### Overview of the calculated bulk modulus and band gap of crystals of space group Cmc2_1

Listed below are the bulk modulus and band gap of 13 crystals of space group Cmc2_1, as calculated with PBE in VASP.

```
crystal   bulk modulus (GPa)  band gap (eV)
Si2N2O                 132.4           4.92
Al3PN2                 141.3           2.55
Al2InN3                168.7           2.16
Ti2N2O                 101.3           2.07
Al3AsP2                 76.5           1.88
Al2InP3                 74.8           1.82
Al3As2P                 71.6           1.81
Si2P2O                  38.0           1.50
Si2As2O                 32.2           1.23
Al2InAs3                60.8           0.99
GaIn2P3                 64.5           0.81
CsKSe3                  11.7           0.78
CsKTe3                  11.1           0.44
```

In most cases, the band gap is larger where the bulk modulus is higher. The tendency does not hold for Al2InN3 and Si2N2O. With a bulk modulus of 168.7 GPa, Al2InN3 exceeds Si2N2O (132.4 GPa), but its band gap, 2.16 eV, is smaller than that of Si2N2O, 4.92 eV. The highest bulk modulus in the table is found for Al2InN3 (168.7 GPa), and the lowest bulk modulus for CsKTe3 (11.1 GPa).